For 8 crystals of space group P-4m2 I calculated the density, formation energy and mean nearest-neighbour distance with MACE-MPA-0, using MACE, and collected the results in the table below. The mean atomic mass is listed for reference. It is fixed by the composition, not computed.

```
crystal     density (g/cm³)  formation energy (eV/atom)  mean nearest-neighbour distance (Å)  mean atomic mass (u)
Si3SnO8                 2.3                       -2.53                               1.6397                 27.58
NaCuH2O2                3.1                       -0.98                               1.3961                 20.09
RbScFeN2                3.6                       -0.54                               2.2963                 42.86
HfNbGe2O8               7.0                       -2.32                               1.9481                 45.39
Al2Co2CuIr              7.6                        0.05                               2.4456                 71.27
ZrTa2GeO8               7.9                       -2.67                               2.0693                 54.48
Mn2Ni3Rh3               9.6                       -0.13                               2.6018                 74.34
NiPdPt2Si2             11.3                       -0.64                               2.4289                101.91
```

Mean nearest-neighbour distance and mean atomic mass broadly move in the same direction in this set: a larger mean nearest-neighbour distance tends to come with a higher mean atomic mass. For RbScFeN2 and HfNbGe2O8, the mean nearest-neighbour distance is 2.2963 Å and 1.9481 Å, and the mean atomic mass is 42.86 u and 45.39 u. Here the crystal with the larger mean nearest-neighbour distance has the lower mean atomic mass, against the tendency. The largest mean nearest-neighbour distance in the table belongs to Mn2Ni3Rh3 (2.6018 Å). The smallest belongs to NaCuH2O2 (1.3961 Å). A word of caution: this kind of calculation says nothing about whether each crystal can actually be made, and some are known only on paper.